We calculated the mean nearest-neighbour distance and density of 13 crystals that contain tungsten with SevenNet-l3i5, using SevenNet, and collected the results in the table. Unlike the other columns, the mean atomic mass comes from the chemical formula, not from the calculations.

| crystal | structure | mean nearest-neighbour distance (Å) | density (g/cm³) | mean atomic mass (u) |
|---|---|---|---|---|
| WMo2O9 | Cmmm | 1.926 | 4.62 | 43 |
| Sr2NiWO6 | I4/m | 2.097 | 6.67 | 51 |
| Ti5WC6 | C2/m | 2.159 | 6.67 | 41 |
| WO3 | P4/ncc | 1.885 | 6.70 | 58 |
| ZnCdW2O8 | P2 | 1.933 | 7.49 | 56 |
| WSnO4 | I4_1md | 2.066 | 8.11 | 61 |
| WSiC2 | P3m1 | 1.915 | 8.52 | 59 |
| TiWC2 | P-6m2 | 2.163 | 10.12 | 64 |
| GaWN2 | P6_3/mmc | 2.174 | 10.97 | 70 |
| W2MoC3 | Cm | 2.197 | 13.09 | 83 |
| FeNiW4B4 | C2/m | 2.100 | 14.23 | 89 |
| CuW | Pmma | 2.615 | 14.79 | 124 |
| PtRuW2 | Pmm2 | 2.753 | 18.00 | 166 |

Crystals with a higher density mostly have a larger mean nearest-neighbour distance as well. One pair that goes against it is WSiC2 (density 8.52 g/cm³, mean nearest-neighbour distance 1.915 Å) and Ti5WC6 (density 6.67 g/cm³, mean nearest-neighbour distance 2.159 Å). WSiC2 has the higher density, yet its mean nearest-neighbour distance is smaller.